## Calculated minimum direct gaps for crystals with the wurtzite structure

Below are the calculated minimum direct gaps of 12 crystals with the wurtzite structure. The calculations used r2SCAN0 as implemented in VASP 6.6.1. Before these calculations, all structures were relaxed with PBEsol. The mean atomic mass in the table comes from the formula of each crystal rather than from the calculations.

| crystal | mean atomic mass (u) | minimum direct gap (eV) |
|---|---|---|
| GaN | 41.9 | 4.2 |
| CdSe | 95.7 | 2.6 |
| AlP | 29.0 | 4.2 |
| ZnTe | 96.5 | 3.4 |
| CuCl | 49.5 | 3.4 |
| AlSb | 74.4 | 2.6 |
| CuBr | 71.7 | 3.2 |
| CuI | 95.2 | 3.8 |
| CdS | 72.2 | 3.3 |
| MgS | 28.2 | 5.6 |
| CdTe | 120.0 | 2.6 |
| ZnS | 48.7 | 4.6 |

Crystals with a higher mean atomic mass tend to have a smaller minimum direct gap, though not in every case. The tendency does not hold for ZnTe and AlSb. Although the mean atomic mass of ZnTe is higher (96.5 u compared with 74.4 u), its minimum direct gap of 3.4 eV is larger than the 2.6 eV of AlSb. Here, too, the tendency does not hold. For CuI, the mean atomic mass is higher than for CuBr (95.2 u and 71.7 u), whereas the minimum direct gap is larger (3.8 eV and 3.2 eV). Separating the table into crystals that contain sulfur and those that do not gives mean minimum direct gaps of 4.5 eV for the 3 in the first group and 3.3 eV for the rest. The series CuCl 3.4 eV, CuBr 3.2 eV, CuI 3.8 eV differs in a single element, taken from successive rows of one group, and its minimum direct gap goes up at some steps and down at others.